# Table: effective hole mass, effective electron mass and mean nearest-neighbour distance for crystals of four elements

This table lists the effective hole mass, effective electron mass and mean nearest-neighbour distance of 12 crystals of four elements. All values were calculated with PBE in GPAW.

| crystal | structure | hole mass (mₑ) | electron mass (mₑ) | mean nearest-neighbour distance (Å) |
|---|---|---|---|---|
| Zn2Cd3HgTe6 | P3m1 | 0.12 | 0.04 | 2.768 |
| KZrPBr2 | P-6m2 | 1.18 | 0.83 | 2.763 |
| Cs4Sn3PbI12 | Pm | 2.84 | 0.57 | 3.326 |
| CsPbCl2F | Cmmm | 0.28 | 0.32 | 2.870 |
| CsRbLi4I6 | C2/m | 0.77 | 0.32 | 3.002 |
| Li2AlBS4 | I-4 | 0.59 | 0.46 | 2.117 |
| CaCdSeS | Pmm2 | 2.16 | 0.23 | 2.653 |
| Na6IBrO2 | P4/mmm | 1.38 | 0.29 | 2.519 |
| K4Ag2BiSb | Amm2 | 1.29 | 0.21 | 3.185 |
| AlInCdTe4 | I-4 | 0.27 | 0.14 | 2.715 |
| Cs2Li2Br3Cl | P4mm | 0.91 | 0.38 | 2.798 |
| Al2GaPN2 | Cm | 0.39 | 0.32 | 2.002 |

Start with the extremes. Cs4Sn3PbI12 has the largest mean nearest-neighbour distance in the table, at 3.326 Å. Al2GaPN2 has the smallest, at 2.002 Å. Look at the mean nearest-neighbour distance and effective hole mass columns side by side. No clear trend appears in this set.